**Distance to the site's neighbours, change in volume per atom and substitution energy of point defects in crystals that contain oxygen**

I calculated the distance to the site's neighbours, change in volume per atom and substitution energy of 11 point defects in crystals that contain oxygen with SevenNet-l3i5, using SevenNet 0.13.0, and the table lists the results.

```
crystal,crystal structure,defect,mean distance to neighbours (Å),change in volume (%),substitution energy (eV)
ZrO2,P4_2/mnm,"F-doped, cell of 24 atoms",2.33,1.242,0.200
MgZnO2,P-6m2,"Cl-doped, cell of 32 atoms",2.35,4.709,3.747
Ba2TiNbO6,P4/mmm,"Y-doped, cell of 30 atoms",2.83,-0.568,0.257
SiO2,P6_322,"S-doped, cell of 36 atoms",2.09,1.644,4.295
Ti3O,P-31c,"F-doped, cell of 48 atoms",2.16,0.236,1.169
HfPbO3,Pbam,"In-doped, cell of 40 atoms",2.46,-0.465,0.686
Ta2Cd2O7,Fd-3m,"Tl-doped, cell of 44 atoms",2.36,0.689,0.873
LaNbO4,I4_1/a,"Ti-doped, cell of 24 atoms",1.86,-1.158,0.767
AlGaO3,R32,"N-doped, cell of 40 atoms",1.95,0.619,5.043
Al2O3,R-3c,"F-doped, cell of 40 atoms",2.08,1.412,1.942
CuPb2TeO6,I4/m,"F-doped, cell of 50 atoms",2.26,3.856,-1.890
```

Knowing the substitution energy of a crystal in this table tells little about its change in volume per atom. Of the crystals listed, Cl-doped MgZnO2 has the largest change in volume per atom, 4.709 %, and Ti-doped LaNbO4 the smallest, -1.158 %.

All defects here are neutral. Their energies refer to atoms exchanged with the pure elements.